Here we look at 11 silicon vacancies. Their maximum shift of a host atom and defect formation energy were calculated in UPET with PET-OMAD-S, and the table below shows the results.

| crystal | crystal structure | defect | max. shift of a host atom (Å) | defect formation energy (eV) |
|---|---|---|---|---|
| Si7Ge | Amm2 | Si vacancy (site 1 of 5), cell of 31 atoms | 2.006 | 2.9 |
| Si2GeC | Cm | Si vacancy (site 1 of 6), cell of 35 atoms | 1.080 | 0.6 |
| Si5C3 | Pm | Si vacancy (site 3 of 5), cell of 31 atoms | 0.473 | 0.1 |
| SiC | R3m | Si vacancy (site 2 of 5), cell of 39 atoms | 0.225 | 7.0 |
| WMoSi4 | C2/m | Si vacancy (next to 2 Mo, 5 Si and 3 W), cell of 35 atoms | 0.148 | 2.2 |
| TaPt4MoSi6 | Pm | Si vacancy (site 1 of 6), cell of 23 atoms | 0.139 | 2.7 |
| HfTiSi4 | Amm2 | Si vacancy (site 3 of 4), cell of 29 atoms | 0.114 | 1.7 |
| PdPtSi | half-Heusler | Si vacancy, cell of 23 atoms | 0.092 | 2.3 |
| Ti2Si3Ge | C2 | Si vacancy (next to 5 Si and 5 Ti), cell of 35 atoms | 0.084 | 2.4 |
| TiFe4Si3 | P4/mmm | Si vacancy (site 3 of 3), cell of 31 atoms | 0.083 | 2.4 |
| NaAlSi | P4/nmm | Si vacancy, +0.75% biaxial strain in the (001) plane, cell of 23 atoms | 0.068 | 1.3 |

For this set of crystals, the maximum shift of a host atom neither rises nor falls in any recognisable way with the defect formation energy. As for the defect formation energy, the two ends of the range are marked by the Si vacancy in SiC with 7.0 eV and by the Si vacancy in Si5C3 with 0.1 eV.

We treat every defect as neutral and compute its energy for atoms exchanged with the pure elements.